For 14 crystals that contain copper I computed the formation energy and density of states near the Fermi level with PBE. The calculations were carried out in GPAW, and the table summarizes the results. I obtained the mean atomic mass from the chemical formula alone, not from the calculations.

<table>
<tr><th>crystal</th><th>structure</th><th>formation energy (eV/atom)</th><th>DOS within 0.2 eV of the Fermi level (states/eV per atom)</th><th>mean atomic mass (u)</th></tr>
<tr><td>Cu3AgAu2Sn2</td><td>Amm2</td><td>0.01</td><td>0.27</td><td>116.23</td></tr>
<tr><td>TiCuPbO4</td><td>I4mm</td><td>-1.46</td><td>0.16</td><td>54.66</td></tr>
<tr><td>Al3Cu</td><td>I4/mmm</td><td>-0.05</td><td>0.36</td><td>36.12</td></tr>
<tr><td>ZrTiCu2</td><td>P4/mmm</td><td>-0.09</td><td>1.19</td><td>66.55</td></tr>
<tr><td>CuAg2Sn</td><td>P2_1/m</td><td>0.02</td><td>0.26</td><td>99.50</td></tr>
<tr><td>NbAlCuAg</td><td>P4mm</td><td>-0.11</td><td>0.31</td><td>72.83</td></tr>
<tr><td>Fe5CuPt2</td><td>Cmmm</td><td>-0.08</td><td>0.81</td><td>91.62</td></tr>
<tr><td>CuPt2O3</td><td>I4/mmm</td><td>0.20</td><td>0.58</td><td>83.62</td></tr>
<tr><td>Cu2AsF</td><td>P-4m2</td><td>-0.41</td><td>0.28</td><td>55.25</td></tr>
<tr><td>Cs2AlCuBr6</td><td>P4/mmm</td><td>-1.25</td><td>0.12</td><td>83.58</td></tr>
<tr><td>CoCu2SiTe4</td><td>I-42m</td><td>-0.02</td><td>0.54</td><td>90.56</td></tr>
<tr><td>Ba2CuTe3</td><td>P-6</td><td>-0.83</td><td>0.94</td><td>120.17</td></tr>
<tr><td>TiCu2Ag</td><td>F-43m</td><td>0.06</td><td>0.87</td><td>70.71</td></tr>
<tr><td>Al2Cu3Ag3</td><td>R-3m</td><td>-0.05</td><td>0.27</td><td>71.03</td></tr>
</table>

The density of states near the Fermi level and the formation energy show no consistent relation across these crystals. The 4 crystals that contain aluminium have a mean density of states near the Fermi level of 0.27 states/eV per atom, compared with 0.59 states/eV per atom for the remaining ones. At 1.19 states/eV per atom, the density of states near the Fermi level of ZrTiCu2 is the highest in the table. The lowest density of states near the Fermi level, 0.12 states/eV per atom, belongs to Cs2AlCuBr6.